We calculated the mean nearest-neighbour distance and surface energy of 8 films that contain aluminium with SevenNet-l3i5, using SevenNet, and collected the results in the table below.

<table>
<tr><th>crystal</th><th>crystal structure</th><th>film</th><th>mean nearest-neighbour distance (Å)</th><th>surface energy (J/m²)</th></tr>
<tr><td>AlCo(001)</td><td>P2_13</td><td>6.9 Å</td><td>2.39</td><td>1.8</td></tr>
<tr><td>Al3CuIr(11-20)</td><td>P3m1</td><td>4.2 Å</td><td>2.48</td><td>1.4</td></tr>
<tr><td>Al2CoRu(110)</td><td>P4/mmm</td><td>4.1 Å</td><td>2.45</td><td>2.1</td></tr>
<tr><td>Al2Ga3As5(100)</td><td>I-4m2</td><td>6.0 Å</td><td>2.46</td><td>0.6</td></tr>
<tr><td>Al3Ga2(010)</td><td>C2/m</td><td>5.9 Å</td><td>2.75</td><td>0.6</td></tr>
<tr><td>YAl2N3(10-10)</td><td>P-3m1</td><td>5.4 Å</td><td>1.87</td><td>2.4</td></tr>
<tr><td>ZrAlCu2(110)</td><td>Heusler</td><td>4.4 Å</td><td>2.62</td><td>1.5</td></tr>
<tr><td>LiAlO2(001)</td><td>P4_12_12</td><td>6.3 Å</td><td>1.75</td><td>1.6</td></tr>
</table>

The extremes of the mean nearest-neighbour distance were 2.75 Å for Al3Ga2(010) and 1.75 Å for LiAlO2(001). The surface energy tended to fall as the mean nearest-neighbour distance rose. One deviation concerned Al2CoRu(110) and LiAlO2(001). Although Al2CoRu(110) had the larger mean nearest-neighbour distance, with 2.45 Å against 1.75 Å, its surface energy (2.1 J/m²) was higher than that of LiAlO2(001) (1.6 J/m²).